Density and volume per atom of crystals of space group P4/mmm

This table holds calculated values of density and volume per atom for 12 crystals of space group P4/mmm. The calculations used PET-OMAD-S and were run in UPET. Mean atomic masses are taken from the formulas and do not depend on the calculations.

\begin{tabular}{lrrr}
\hline
crystal & mean atomic mass (u) & density (g/cm³) & volume per atom (Å³) \\
\hline
SrCa & 64 & 2.3 & 45.91 \\
MgHgS2 & 72 & 6.3 & 19.03 \\
Zr2CuOs & 109 & 10.6 & 17.06 \\
Mg2AuRh & 87 & 9.2 & 15.65 \\
SrCdO2 & 58 & 6.5 & 14.84 \\
PtRu & 148 & 17.4 & 14.12 \\
Ti2Al2RhRu3 & 69 & 8.4 & 13.71 \\
LiZr2BiO6 & 49 & 6.0 & 13.63 \\
Li2ClF & 17 & 2.2 & 12.72 \\
LiNb2BiO6 & 50 & 6.5 & 12.72 \\
YTiN2 & 41 & 5.8 & 11.79 \\
SrTiAl2O6 & 29 & 4.8 & 9.80 \\
\hline
\end{tabular}

Crystals with a larger volume per atom mostly have a higher mean atomic mass as well. Compare SrCa and PtRu: the volume per atom is 45.91 Å³ for SrCa and 14.12 Å³ for PtRu, while the mean atomic mass is 64 u and 148 u. Against the tendency, the mean atomic mass of SrCa is lower.

The mean volume per atom is 23.52 Å³ for the 3 crystals that contain strontium and 14.49 Å³ for the remaining ones. SrCa reaches the largest volume per atom in the table (45.91 Å³), while SrTiAl2O6 has the smallest (9.80 Å³).